Single layers, ionisation energy and electron affinity

The table lists the ionisation energy and electron affinity of 14 single layers, calculated with WC in SIESTA. The structures used here are those relaxed with PBEsol.

| crystal | ionisation energy (eV) | electron affinity (eV) |
|---|---|---|
| NiPO3 | 7.2 | 6.36 |
| MnPO3 | 6.7 | 5.40 |
| ZrSnS4 | 6.5 | 6.30 |
| MgNiBr3Cl | 6.2 | 5.28 |
| Sn3Se4S2 | 6.1 | 5.20 |
| BiSbTeS2 | 6.1 | 4.93 |
| BiSbTeSe2 | 5.7 | 4.80 |
| SiP | 5.6 | 3.91 |
| WMoSe4 | 5.4 | 3.75 |
| W3MoSe8 | 5.3 | 3.67 |
| Sc2GeTe4 | 5.3 | 4.56 |
| Si3As2P | 5.3 | 3.85 |
| WSe2 | 5.3 | 3.54 |
| SiAs | 5.3 | 3.69 |

The 3 crystals that contain tungsten have a mean ionisation energy of 5.3 eV. The others have a mean of 6.0 eV. The electron affinity and the ionisation energy tend to rise together. Sc2GeTe4 and WMoSe4 run against this tendency. Sc2GeTe4 has the larger electron affinity, 4.56 eV against 3.75 eV, but its ionisation energy, 5.3 eV, is lower than the 5.4 eV of WMoSe4.